For 11 crystals of space group C2/m, we calculated the Poisson's ratio and Debye temperature with MACE-MPA-0 in MACE 0.3.16, and the results are collected below. The mean atomic mass depends only on the formula, so it is not an outcome of the calculations.

| crystal | Poisson's ratio | elastic Debye temperature (K) | mean atomic mass (u) |
|---|---|---|---|
| ScMnAu4 | 0.33 | 232 | 148.0 |
| NbRu4Mo | 0.41 | 314 | 98.9 |
| GaInO3 | 0.31 | 427 | 46.5 |
| Li3AlGa2O6 | 0.24 | 710 | 23.6 |
| ScHf3Al2Ga2 | 0.25 | 332 | 96.7 |
| CoCu5 | 0.33 | 363 | 62.8 |
| Mg2Ag5 | 0.34 | 227 | 84.0 |
| Mg4Ni3 | 0.34 | 327 | 39.0 |
| Sb4Te3Se3 | 0.26 | 146 | 110.7 |
| TaNbSe5 | 0.23 | 194 | 95.5 |
| MnCdTe2 | 0.32 | 188 | 105.6 |

Across these crystals, the mean atomic mass and the Poisson's ratio do not appear to be related in any obvious way. Of the crystals in the table, 3 contain gallium. Their mean Poisson's ratio is 0.27, while that of the others is 0.32. Of all the entries, NbRu4Mo comes out with the highest Poisson's ratio (0.41) and TaNbSe5 with the lowest Poisson's ratio (0.23).